### Crystals of space group Pmma: volume per atom and density

This table covers 8 crystals of space group Pmma. Their volume per atom and density were calculated with rigid-ion Morse using LAMMPS. Mean atomic masses in the table come directly from the formulas, not from the calculations.

| crystal | volume per atom (Å³) | density (g/cm³) | mean atomic mass (u) |
|---|---|---|---|
| TiSiO4 | 20.0 | 1.9 | 23.3 |
| MgZrAl2O6 | 9.7 | 4.6 | 26.5 |
| ZrSiO4 | 24.1 | 2.1 | 30.6 |
| SnSiO4 | 22.4 | 2.6 | 35.1 |
| SrCaGe2O6 | 10.9 | 5.6 | 36.9 |
| ZrGeO4 | 12.4 | 5.1 | 38.0 |
| BaSrTi2O6 | 12.4 | 5.6 | 41.7 |
| ZrSnO4 | 12.4 | 6.1 | 45.7 |

A higher density goes, on the whole, with a higher mean atomic mass. Compared with ZrSiO4, MgZrAl2O6 has a higher density, 4.6 g/cm³ against 2.1 g/cm³. Even so, its mean atomic mass of 26.5 u is lower than that of ZrSiO4, 30.6 u. With more room per atom (24.1 Å³ compared with 9.7 Å³ for MgZrAl2O6), ZrSiO4 is less dense even though its atoms are heavier. Density is the mean atomic mass divided by the volume per atom, and here the volume wins.